Crystals of space group Cmm2, volume per atom, effective electron mass and bulk modulus

The data set covers 15 crystals of space group Cmm2. For each of them the table gives the volume per atom, effective electron mass and bulk modulus, calculated with PBE in VASP.

```
crystal,volume per atom (Å³),electron mass (mₑ),bulk modulus (GPa)
SrZrAg2S4,22.661,0.57,41.2
BaZrAg2Te4,35.792,0.51,18.2
Na3LiBr2Cl2,30.451,0.45,16.5
Hf2SiSnO8,11.419,0.44,211.3
SrZrAg2Se4,25.949,0.35,22.3
Sc2Al3In3N8,13.502,0.25,149.1
SiGe2SnO8,9.983,0.23,208.5
NbAu3Se2S2,27.484,0.22,33.5
SiGeSn2O8,10.662,0.22,193.9
Mg3CdTe2Se2,31.068,0.16,39.1
Mg2ZnCdTe2Se2,30.032,0.13,41.2
MgZn2CdTe2Se2,29.009,0.10,43.7
Zn3CdTe2Se2,28.015,0.07,46.6
Al3InSb2As2,28.157,0.06,53.0
ZnCd3Te2Se2,31.218,0.05,41.9
```

Most crystals with a higher bulk modulus come out with a smaller volume per atom. Compare ZnCd3Te2Se2 with SrZrAg2Se4. With 41.9 GPa against 22.3 GPa, ZnCd3Te2Se2 has a higher bulk modulus, yet its volume per atom of 31.218 Å³ is larger than the 25.949 Å³ of SrZrAg2Se4. The bulk modulus ranges from 16.5 GPa for Na3LiBr2Cl2 up to 211.3 GPa for Hf2SiSnO8. These results do not establish that all of the crystals can be produced. Some of them have so far only been described on paper.